### Data brief: density and mean nearest-neighbour distance of crystals of space group Amm2

This brief covers 7 crystals of space group Amm2. Their density and mean nearest-neighbour distance were calculated with SevenNet-0, run in SevenNet.

```
crystal	density (g/cm³)	mean nearest-neighbour distance (Å)
ThLaW2B8	9.9	2.0623
Pd5PtSi3	10.2	2.4574
Zr3HfO8	6.9	2.0842
Al8Co3Ir5	10.9	2.5362
Co5W	11.5	2.4741
KMg2Zn2AsO3	3.5	2.1298
ZrHf2SnPb4O12	9.0	2.1471
```

The mean nearest-neighbour distance and the density broadly move together: crystals with a larger mean nearest-neighbour distance generally have a higher density. KMg2Zn2AsO3 and ThLaW2B8 run against this: KMg2Zn2AsO3 has the larger mean nearest-neighbour distance (2.1298 Å against 2.0623 Å), yet its density is lower, 3.5 g/cm³ against 9.9 g/cm³. The density of Co5W is the highest in the table, at 11.5 g/cm³, and that of KMg2Zn2AsO3 the lowest, at 3.5 g/cm³. The mean density is 6.5 g/cm³ over the 3 crystals that contain oxygen and 10.6 g/cm³ over the remainder. Compare KMg2Zn2AsO3 and ZrHf2SnPb4O12: close in mean nearest-neighbour distance (2.1298 Å, 2.1471 Å), they are well apart in density (3.5 g/cm³, 9.0 g/cm³).